### Calculated minimum direct gap, electron affinity and ionisation energy of films with (10-11) faces

Given below: minimum direct gap, electron affinity and ionisation energy of 6 films with (10-11) faces. All values were calculated with PBEsol, using VASP 6.6.1. The geometries used here come from a relaxation with PBE.

| crystal | crystal structure | film | minimum direct gap (eV) | electron affinity (eV) | ionisation energy (eV) |
|---|---|---|---|---|---|
| GeO2(10-11) | P3_221 | 10.5 Å | 0.98 | 6.70 | 7.619 |
| Li3Bi(10-11) | P6_3/mmc | 11.2 Å | 0.58 | 2.70 | 3.280 |
| Li6TeO6(10-11) | R-3 | 5.0 Å | 2.68 | 2.05 | 4.730 |
| BaCd2As2(10-11) | P-3m1 | 10.6 Å | 0.53 | 3.25 | 3.783 |
| Al2O3(10-11) | R-3c | 9.9 Å | 3.62 | 3.56 | 7.148 |
| TiO2(10-11) | P3_121 | 7.8 Å | 3.45 | 4.59 | 7.907 |

Minimum direct gap: maximum 3.62 eV (Al2O3(10-11)), minimum 0.53 eV (BaCd2As2(10-11)). Crystals with a larger minimum direct gap mostly have a higher ionisation energy as well. An exception: the minimum direct gap of Li3Bi(10-11) is larger than that of BaCd2As2(10-11) (0.58 eV against 0.53 eV), but its ionisation energy is lower (3.280 eV against 3.783 eV).